Zinc-doped crystals, calculated change in volume per atom, distance to the site's neighbours and substitution energy

The table lists the change in volume per atom, distance to the site's neighbours and substitution energy of 17 zinc-doped crystals, calculated with SevenNet-l3i5 in SevenNet.

| crystal | crystal structure | defect | change in volume (%) | mean distance to neighbours (Å) | substitution energy (eV) |
|---|---|---|---|---|---|
| Ba2LaSbO6 | R-3 | Zn-doped, cell of 40 atoms | −2.86 | 2.246 | 6.83 |
| Ga3SbAs2 | I-4m2 | Zn-doped, cell of 30 atoms | −0.20 | 2.505 | 0.12 |
| InAlN2 | P3m1 | Zn-doped, cell of 32 atoms | 0.77 | 2.112 | 3.19 |
| Al4Bi2O9 | Pbam | Zn-doped, cell of 30 atoms | 3.47 | 2.102 | 5.64 |
| GaCuS2 | I-42d | Zn-doped, cell of 32 atoms | 0.06 | 2.339 | 0.13 |
| Al2Ir | P4/mmm | Zn-doped, cell of 24 atoms | −0.06 | 2.801 | 0.27 |
| Al3GaO6 | R3 | Zn-doped, cell of 40 atoms | 0.56 | 2.118 | 2.36 |
| InTlSe2 | I4/mcm | Zn-doped, cell of 32 atoms | −1.02 | 2.552 | 0.41 |
| AlAs | wurtzite | Zn-doped, cell of 36 atoms | 0.07 | 2.497 | 0.61 |
| AlGaInP3 | P3m1 | Zn-doped, cell of 36 atoms | 0.02 | 2.419 | 0.86 |
| V3Al | Pm-3n | Zn-doped, cell of 32 atoms | −0.36 | 2.682 | 0.45 |
| Au | fcc | Zn-doped, cell of 27 atoms | −0.85 | 2.893 | −0.65 |
| LiCl | rock salt | Zn-doped, cell of 54 atoms | −0.85 | 2.496 | 2.08 |
| Co | fcc | Zn-doped, cell of 27 atoms | 0.86 | 2.539 | −0.34 |
| GaAlN2 | Cm | Zn-doped, cell of 32 atoms | 0.71 | 2.031 | 2.02 |
| MgCu2 | cubic Laves | Zn-doped, cell of 24 atoms | 0.82 | 2.489 | −0.31 |
| AlInP2 | R3m | Zn-doped, cell of 28 atoms | −1.77 | 2.386 | 0.00 |

The largest distance to the site's neighbours in the table belongs to Zn-doped Au (2.893 Å), the smallest to Zn-doped GaAlN2 (2.031 Å). Where the substitution energy is higher, the distance to the site's neighbours is mostly smaller.

Compare Zn-doped V3Al with Zn-doped MgCu2: substitution energy 0.45 eV against −0.31 eV, distance to the site's neighbours 2.682 Å against 2.489 Å. The substitution energy of Zn-doped V3Al is higher, yet its distance to the site's neighbours is larger. The 3 crystals that contain oxygen have a mean distance to the site's neighbours of 2.155 Å, the others one of 2.482 Å. Defect energies: neutral defects, with atoms exchanged with the pure elements.